**Crystals of space group I4/mmm compared by Fermi velocity and volume per atom**

Tabulated are calculated Fermi velocity and volume per atom (PBE, SIESTA 5.4.2) for 15 crystals of space group I4/mmm.

```
crystal	mean Fermi velocity (×10⁵ m/s)	volume per atom (Å³)
Ag2Au	12.48	17.855
Pt2Si	10.57	15.958
Li2Zn	8.03	15.932
SrP2	6.04	25.675
ScCu2	5.04	14.953
ScAg2	5.03	18.882
TiAl3	4.53	15.881
ZrH2	4.44	9.212
NbRu2	3.96	15.403
NbGa3	3.33	16.262
HfNi2	3.16	14.115
Ni	3.05	10.990
LiTi2	2.90	18.284
Cu2PtRh	2.42	13.567
ZrAg2	2.32	19.098
```

Extremes of Fermi velocity: Ag2Au at 12.48 ×10⁵ m/s and ZrAg2 at 2.32 ×10⁵ m/s. The volume per atom appears unrelated to the Fermi velocity within this set.